Results for crystals of space group Immm: degree of spin polarisation near the Fermi level, net spin moment per atom and density of states near the Fermi level

The table lists degree of spin polarisation near the Fermi level, net spin moment per atom and density of states near the Fermi level for 11 crystals of space group Immm, calculated with WC in FLEUR. The crystal structures had been relaxed with PBEsol before these calculations. The mean atomic mass is fixed by the chemical formula rather than computed.

```
crystal,mean atomic mass (u),degree of spin polarisation (%),net moment per atom (μB),DOS within 0.2 eV of the Fermi level (states/eV per atom)
VAu2,148.29,70.0,0.6,1.073
In4Mo,111.05,2.9,0.2,0.621
Co2Pd,74.76,75.5,1.3,1.101
Ni2Pd,74.60,80.3,0.6,1.595
Fe2Pd,72.70,67.0,2.0,0.916
VCo2,56.27,36.2,0.4,1.414
Nb2VN3,46.46,18.2,0.1,0.591
Zr2Ti2CrN5,40.02,3.3,0.3,0.393
Fe2MoB4,35.84,61.3,0.2,0.522
Ti2CrN3,31.63,20.9,0.3,0.368
Sc3FeC4,29.84,5.3,0.1,0.371
```

No crystal here exceeds the density of states near the Fermi level of Ni2Pd, which is 1.595 states/eV per atom, and none falls below that of Ti2CrN3, which is 0.368 states/eV per atom. The density of states near the Fermi level and the mean atomic mass tend to rise together: a higher density of states near the Fermi level usually comes with a higher mean atomic mass.

The tendency does not hold for VCo2 and In4Mo. The density of states near the Fermi level of VCo2 is higher, at 1.414 states/eV per atom against 0.621 states/eV per atom, but its mean atomic mass is lower: 56.27 u against 111.05 u. We find a further exception in Ni2Pd and VAu2. Here Ni2Pd has the higher density of states near the Fermi level, 1.595 states/eV per atom versus 1.073 states/eV per atom, while its mean atomic mass of 74.60 u is lower than the value of 148.29 u for VAu2. For the 3 crystals that contain palladium, the mean density of states near the Fermi level is 1.204 states/eV per atom. For all other crystals it is 0.669 states/eV per atom.